Mean nearest-neighbour distance and density results for crystals that contain titanium

The table below lists the mean nearest-neighbour distance and density of 12 crystals that contain titanium, calculated with PET-OMat-S in UPET.

| crystal | mean nearest-neighbour distance (Å) | density (g/cm³) |
|---|---|---|
| Ti4H5 (P-42m) | 1.89 | 3.967 |
| TiSi3O8 (P2/m) | 1.81 | 4.145 |
| SrTiO3 (P4mm) | 2.08 | 4.935 |
| TiCo2SnO6 (R3) | 1.99 | 5.650 |
| Sr2TiRuO6 (P4/mmm) | 2.13 | 5.658 |
| Ti4ZnSnC2 (P-6m2) | 2.32 | 5.724 |
| Ti3TaSi6Ge2 (C2) | 2.57 | 5.983 |
| TiPdSi2 (Pmmm) | 2.67 | 6.124 |
| TiAl3Co4 (Im-3m) | 2.50 | 6.310 |
| TiNbMo2 (Cmmm) | 2.72 | 8.392 |
| ZrHf2TiVN5 (Imm2) | 2.17 | 9.393 |
| BaTiPt4 (F-43m) | 2.89 | 13.750 |

The highest density in the table belonged to BaTiPt4, at 13.750 g/cm³, and the lowest to Ti4H5, at 3.967 g/cm³. Crystals with a higher density generally had a larger mean nearest-neighbour distance as well. ZrHf2TiVN5 and Ti3TaSi6Ge2 went against this trend. ZrHf2TiVN5 had the higher density of the two (9.393 g/cm³ against 5.983 g/cm³), yet its mean nearest-neighbour distance was smaller: 2.17 Å against 2.57 Å. The 4 crystals that contain oxygen had a mean density of 5.097 g/cm³, the others one of 7.455 g/cm³.